For 12 crystals that contain silicon, the density and volume per atom were calculated with rSCAN using GPAW. The results are given in the table. The mean atomic mass in the table is determined by the composition alone and is not an output of the calculations.

```
crystal,structure,density (g/cm³),mean atomic mass (u),volume per atom (Å³)
Si4GeC3,P-43m,3.62,28,12.676
Ge2SiN4,spinel,5.84,33,9.319
Si5Ge,P3m1,2.87,36,20.542
SiGe3,P3m1,4.62,61,22.105
SiGe,Imm2,3.91,50,21.412
SiSn2,P3m1,4.94,89,29.731
CuSi,CsCl type,5.72,46,13.311
Ti3NiSi4,Pmc2_1,4.61,39,14.173
Si3C,P-4m2,2.72,24,14.699
SiC,WC type,3.71,20,8.966
SiGe,Ama2,3.91,50,21.404
IrSi2,fluorite,8.98,83,15.302
```

In general, the mean atomic mass is higher where the volume per atom is larger. SiGe (Imm2) and IrSi2 do not follow this trend. SiGe (Imm2) has the larger volume per atom (21.412 Å³ against 15.302 Å³), but its mean atomic mass is lower (50 u against 83 u).